## Results for single layers: band gap, mean nearest-neighbour distance and electron affinity

The table below lists band gap, mean nearest-neighbour distance and electron affinity for 14 single layers. All values were calculated with r2SCAN+D3(BJ) in the unnamed code.

```
crystal  band gap (eV)  mean nearest-neighbour distance (Å)  electron affinity (eV)
V2O5              2.52                                1.683                     6.7
GaTeCl            2.73                                2.325                     4.1
NbI2O             1.18                                2.333                     4.3
WSeS              1.83                                2.443                     3.7
AuBr              2.35                                2.484                     3.2
SiTe2             1.71                                2.514                     3.6
ZrHfS4            1.54                                2.547                     5.2
BiSe2             1.49                                2.578                     4.1
ZrSeS             0.92                                2.607                     5.3
GeBiTe3           1.36                                2.667                     4.1
As2Te3            0.67                                2.694                     4.1
TiGeTe6           0.56                                2.782                     4.3
Sb2Te3            0.95                                3.025                     4.1
Bi2Te3            1.17                                3.095                     4.4
```

Crystals with a larger band gap mostly have a smaller mean nearest-neighbour distance. Compare SiTe2 and NbI2O. Band gap: 1.71 eV and 1.18 eV. Mean nearest-neighbour distance: 2.514 Å and 2.333 Å. So SiTe2 has the larger band gap but the larger mean nearest-neighbour distance. The same kind of exception occurs for Bi2Te3 and As2Te3. Bi2Te3 has the larger band gap, 1.17 eV compared with 0.67 eV. Its mean nearest-neighbour distance, however, is larger, 3.095 Å compared with 2.694 Å.